The table lists band gaps for 10 crystals of space group P3m1 that contain sulfur, calculated with AM05 in VASP 6.6.1. The crystal structures were relaxed beforehand with PBE. The mean atomic mass column follows directly from each formula and was not calculated.

```
crystal     band gap (eV)  mean atomic mass (u)
Mg6SeS5             2.699                    32
Mg8SeS7             2.621                    31
Zn8SeS7             1.488                    52
Zn6SeS5             1.482                    53
Zn3CdSe2S2          0.717                    66
Cd6SeS5             0.698                    76
MnCdS2              0.532                    58
CdNiS2              0.000                    59
MnCd2NiS4           0.000                    58
Hg6SeS5             0.000                   120
```

A larger band gap generally goes with a lower mean atomic mass in this set. An exception: the band gap of Cd6SeS5 is larger than that of MnCd2NiS4 (0.698 eV against 0.000 eV), whereas its mean atomic mass is higher (76 u against 58 u). Along Zn6SeS5 1.482 eV, Cd6SeS5 0.698 eV, Hg6SeS5 0.000 eV, where only one element changes down its group, the band gap falls at each step.